## Exercise: comparing Debye temperature and formation energy across crystals of space group R3m that contain sulfur

Let us work through a set of 10 crystals of space group R3m that contain sulfur. Their Debye temperature and formation energy were calculated with UPET at the PET-OMat-S level and are listed below.

```
crystal    elastic Debye temperature (K)  formation energy (eV/atom)
YNbCS                                487                       −0.99
LiCrSeS                              357                       −0.91
KCrSeS                               334                       −0.88
NaCrSeS                              345                       −0.88
Cd5Se4S                              188                       −0.62
Zn5Te2S3                             268                       −0.61
Cd4Te2SeS                            174                       −0.52
CrCdS2                               171                       −0.44
CdHgS2                               192                       −0.38
Ge4SnTe4S                            192                       −0.16
```

Now compare Debye temperature with formation energy. On the whole, the crystals with a higher Debye temperature are the ones whose formation energy is lower. An exception appears with Ge4SnTe4S and Cd4Te2SeS. Although Ge4SnTe4S has the higher Debye temperature (192 K against 174 K), its formation energy of −0.16 eV/atom is higher than the −0.52 eV/atom of Cd4Te2SeS.